**Calculated volume per atom and density for crystals of space group I-43m**

I ran 19 crystals of space group I-43m through VASP at the PBE level. The table gives their volume per atom and density. The mean atomic mass column comes straight from the formula, not from the calculations.

| crystal | volume per atom (Å³) | mean atomic mass (u) | density (g/cm³) |
|---|---|---|---|
| CdSe | 37.9 | 96 | 4.189 |
| Sn4S | 29.4 | 101 | 5.728 |
| GaSb | 39.0 | 96 | 4.078 |
| AsSe4 | 26.5 | 78 | 4.901 |
| NiGe3O4 | 12.1 | 43 | 5.823 |
| BiO4 | 13.5 | 55 | 6.705 |
| Sb | 30.0 | 122 | 6.733 |
| MnO | 17.2 | 35 | 3.428 |
| GeBr4 | 53.0 | 78 | 2.456 |
| Ba4Er | 64.1 | 143 | 3.713 |
| Zn4Te3O | 22.2 | 83 | 6.171 |
| Sn4C | 26.7 | 97 | 6.056 |
| CdS | 33.2 | 72 | 3.611 |
| Cd7S | 23.5 | 102 | 7.230 |
| Nb4N | 16.3 | 77 | 7.867 |
| WSe4 | 34.0 | 100 | 4.876 |
| Zr3PdSe4 | 19.0 | 87 | 7.619 |
| FeBr4 | 43.5 | 75 | 2.868 |
| Y3ScRu4 | 19.0 | 89 | 7.826 |

For density, Nb4N is at the top with 7.867 g/cm³. GeBr4 is at the bottom with 2.456 g/cm³. Crystals with a larger volume per atom mostly have a lower density. It's a tendency, not a rule. Sb and MnO go against this. Sb has the larger volume per atom of the two (30.0 Å³ against 17.2 Å³), but its density is higher: 6.733 g/cm³ against 3.428 g/cm³. Sb comes out denser than MnO. Its volume per atom is larger, but its mean atomic mass is higher: 122 u against 35 u. That is the whole reason. Another case is Cd7S against NiGe3O4. With 23.5 Å³ against 12.1 Å³, Cd7S has the larger volume per atom. Even so, its density is higher: 7.230 g/cm³ for Cd7S and 5.823 g/cm³ for NiGe3O4. Why is Cd7S denser than NiGe3O4 with more volume per atom? Its atoms are heavier on average, at 102 u against 43 u. Volumes from PBE are usually a bit larger than measured ones, and densities therefore a bit too low.